**Computed Grüneisen parameter and transverse speed of sound of crystals with the half-Heusler structure that contain tin**

The table lists 8 crystals with the half-Heusler structure that contain tin together with their Grüneisen parameter and transverse speed of sound. All values were calculated with PBEsol in VASP 6.6.1.

```
crystal  Grüneisen parameter at 300 K  transverse speed of sound (km/s)
LiAlSn                           1.19                              2.90
MgCuSn                           1.65                              2.57
HfPdSn                           1.65                              2.43
ScAuSn                           1.69                              2.33
InNiSn                           1.96                              2.27
LuAuSn                           1.74                              2.02
MgAgSn                           1.75                              1.98
MgAuSn                           1.80                              1.89
```

Sorting the rows by Grüneisen parameter reveals a pattern. Crystals whose Grüneisen parameter is larger tend to have a transverse speed of sound that is lower, though not in every case. The tendency does not hold everywhere. Take InNiSn and MgAgSn. The Grüneisen parameter of InNiSn is 1.96 and that of MgAgSn is 1.75, so InNiSn has the larger Grüneisen parameter. Even so, the transverse speed of sound of InNiSn is higher than that of MgAgSn, 2.27 km/s compared with 1.98 km/s.

In MgCuSn 2.57 km/s, MgAgSn 1.98 km/s, MgAuSn 1.89 km/s, a single element is swapped for the next member of its group. With each swap the transverse speed of sound goes down. Averaged over the 3 crystals that contain gold, the transverse speed of sound is 2.08 km/s. Averaged over all other crystals, it is 2.43 km/s. Of all the crystals here, LiAlSn has the highest transverse speed of sound, with 2.90 km/s. The lowest transverse speed of sound is found for MgAuSn, with 1.89 km/s.